Below are 10 crystals that contain oxygen. For each, the density of states near the Fermi level and Fermi velocity are given. The values come from PBE+U calculations in GPAW. Before these calculations, the structures were relaxed with PBEsol.

| crystal | structure | DOS within 0.2 eV of the Fermi level (states/eV per atom) | mean Fermi velocity (×10⁵ m/s) |
|---|---|---|---|
| CoPdO2 | R-3m | 0.94 | 2.02 |
| FeO | rock salt | 0.53 | 3.75 |
| ZnCuO2 | P3m1 | 0.56 | 2.58 |
| PtSnO2 | R-3m | 0.39 | 4.96 |
| CoO | rock salt | 1.81 | 0.89 |
| LiNiSO | R3m | 0.60 | 2.66 |
| ZnCoTeO | P3m1 | 0.49 | 3.54 |
| ZnCuO2 | R3m | 0.56 | 2.70 |
| CuBiO2 | P4mm | 0.16 | 5.26 |
| MnFeSO | R3m | 0.45 | 2.50 |

- The density of states near the Fermi level ranges from 0.16 states/eV per atom for CuBiO2 to 1.81 states/eV per atom for CoO.
- There is a negative tendency. Where the Fermi velocity is higher, the density of states near the Fermi level is mostly lower.
- An exception: ZnCuO2 (R3m) has a higher Fermi velocity than MnFeSO (2.70 ×10⁵ m/s against 2.50 ×10⁵ m/s). Its density of states near the Fermi level is higher all the same (0.56 states/eV per atom against 0.45 states/eV per atom).
- Of the crystals listed, 3 contain cobalt. Mean density of states near the Fermi level: 1.08 states/eV per atom. Mean for the remainder: 0.46 states/eV per atom.